Each row is one of 8 crystals of space group P2_1 that contain antimony, and the columns give its lattice parameter c, density and lattice parameter b as calculated with PET-OMat-S using UPET 0.3.1.

```
crystal,c (Å),density (g/cm³),b (Å)
Pd2Sb2PI,6.60,7.46,6.47
Pd2Sb2PBr,6.47,7.24,6.37
Pd2Sb2PCl,6.39,6.87,6.31
Pt2Sb2PCl,6.42,9.12,6.25
Co2SbAsSe2,5.91,7.62,5.91
MnCrAlSb,4.99,6.76,5.05
Mn2AlSb,5.00,6.88,5.04
CrAlFeSb,4.94,7.07,4.96
```

Crystals with a larger lattice parameter b mostly have a larger lattice parameter c as well. Not every pair follows this. For Pd2Sb2PCl and Pt2Sb2PCl the lattice parameter b is 6.31 Å and 6.25 Å, and the lattice parameter c is 6.39 Å and 6.42 Å, so Pd2Sb2PCl has the larger lattice parameter b but the smaller lattice parameter c. A series in which one element moves down its group shows the lattice parameter b increasing at every step: Pd2Sb2PCl 6.31 Å, Pd2Sb2PBr 6.37 Å, Pd2Sb2PI 6.47 Å.

Whether all of these crystals can be made is beyond what such calculations show, and some are only known on paper.